The following entries cover 8 point defects in crystals that contain silicon. Their distance to the site's neighbours and change in volume per atom are calculated values, obtained with PET-OMAD-S in UPET 0.3.1.

\begin{tabular}{lrrrr}
\hline
crystal & crystal structure & defect & mean distance to neighbours (Å) & change in volume (\%) \\
\hline
Si7Ge3C4 & Imm2 & 25\% N & 2.0388 & -0.3 \\
TiNbSi4 & Amm2 & 12.5\% Ge & 2.6061 & 1.5 \\
Si3Ge4Sn & Amm2 & 12.5\% Bi, −2.4\% biaxial strain in the (010) plane & 2.6764 & 3.7 \\
NiSi & Pmmn & Cu-doped, cell of 32 atoms & 2.4999 & 0.6 \\
NbSiC2 & Cm & 25\% Sb, +1.2\% biaxial strain in the (11-20) plane & 2.1118 & 2.9 \\
PtSi & Pnma & 12.5\% Ga & 2.6425 & 0.5 \\
Pt3IrSi4 & Pm & 8.33\% Ga & 2.6877 & 0.6 \\
TiSiGe & Imm2 & 11.1\% Al & 2.7594 & 0.1 \\
\hline
\end{tabular}

The change in volume per atom and the distance to the site's neighbours show no clear relation in this table. The change in volume per atom ranges from −0.3 % for Si7Ge3C4 with 25% N to 3.7 % for Si3Ge4Sn with 12.5% Bi.